This brief covers 7 crystals that contain aluminium. Their densities of states near the Fermi level, as listed in the table, were calculated with r2SCAN+D3(BJ) in VASP. The structures used here are those obtained from an earlier relaxation with PBEsol. Mean atomic mass is included as a quantity fixed by the formula, independent of the calculations.

| crystal | mean atomic mass (u) | DOS within 0.2 eV of the Fermi level (states/eV per atom) |
|---|---|---|
| AlIn (R-3m) | 70.9 | 0.42 |
| InAlSb2 (Cm) | 96.3 | 0.40 |
| AlInO2 (R-3m) | 43.4 | 0.10 |
| AlHgO2 (R-3m) | 64.9 | 0.35 |
| AlBSbN (Pmc2_1) | 43.4 | 0.10 |
| Al3Sb2N (I-4m2) | 56.4 | 0.10 |
| BaAl2In2 (Imm2) | 84.2 | 0.24 |

A higher mean atomic mass is, for the most part, accompanied by a higher density of states near the Fermi level. The tendency does not hold for InAlSb2 compared with AlIn. Although the mean atomic mass of InAlSb2 is higher, 96.3 u as opposed to 70.9 u, its density of states near the Fermi level of 0.40 states/eV per atom is lower than the 0.42 states/eV per atom of AlIn.